**Films that contain carbon: surface energy, mean nearest-neighbour distance and density of states near the Fermi level**

The table below lists the surface energy, mean nearest-neighbour distance and density of states near the Fermi level of 7 films that contain carbon. All values were calculated with PBE in GPAW.

```
crystal        crystal structure    film  surface energy (J/m²)  mean nearest-neighbour distance (Å)  DOS within 0.2 eV of the Fermi level (states/eV per atom)
Ta2C(10-10)            CdI2 type  10.8 Å                  3.615                                 2.16                                                       0.70
Nb2C(10-10)            CdI2 type  10.9 Å                  3.048                                 2.16                                                       0.70
Si3GeC2(100)                Imm2   4.9 Å                  1.589                                 1.96                                                       0.52
Ti2SiC(100)               Pmn2_1   8.9 Å                  1.937                                 2.12                                                       0.44
TiTaNbC3(010)               Imm2   4.4 Å                  1.743                                 2.14                                                       0.44
SiC(10-10)             NiAs type   9.9 Å                  2.977                                 2.00                                                       0.42
HfTaC2(110)               P4/mmm   9.1 Å                  1.517                                 2.21                                                       0.22
```

The mean nearest-neighbour distance was largest for HfTaC2(110), at 2.21 Å, and smallest for Si3GeC2(100), at 1.96 Å. Ordering the crystals by surface energy did not bring their mean nearest-neighbour distance into any evident pattern.